The following 11 crystals of space group P6_3/mmc are listed with their band gaps, as calculated in GPAW with HSE06@PBE. Geometry relaxation was done separately, with PBE. Unlike the other values, the mean atomic mass is not computed. It is derived from the formula.

<table>
<tr><th>crystal</th><th>mean atomic mass (u)</th><th>band gap (eV)</th></tr>
<tr><td>CaHCl</td><td>25.51</td><td>5.053</td></tr>
<tr><td>SrReH9</td><td>25.72</td><td>4.813</td></tr>
<tr><td>NaGaO2</td><td>31.18</td><td>2.574</td></tr>
<tr><td>YAlO3</td><td>32.78</td><td>5.253</td></tr>
<tr><td>Zn2Ga2O5</td><td>38.91</td><td>2.772</td></tr>
<tr><td>LuAlO3</td><td>49.99</td><td>5.363</td></tr>
<tr><td>Ba3SrNb2O9</td><td>55.29</td><td>5.249</td></tr>
<tr><td>NaBiO2</td><td>65.99</td><td>1.156</td></tr>
<tr><td>CsMgBr3</td><td>79.39</td><td>5.191</td></tr>
<tr><td>AlAuSe2</td><td>95.47</td><td>1.831</td></tr>
<tr><td>CsCdBr3</td><td>97.01</td><td>3.978</td></tr>
</table>

Sorting by band gap gives no clear pattern in mean atomic mass. Band gap: maximum 5.363 eV (LuAlO3), minimum 1.156 eV (NaBiO2). YAlO3 and CsMgBr3 have nearly the same band gap (5.253 eV and 5.191 eV) but clearly different mean atomic masses (32.78 u and 79.39 u).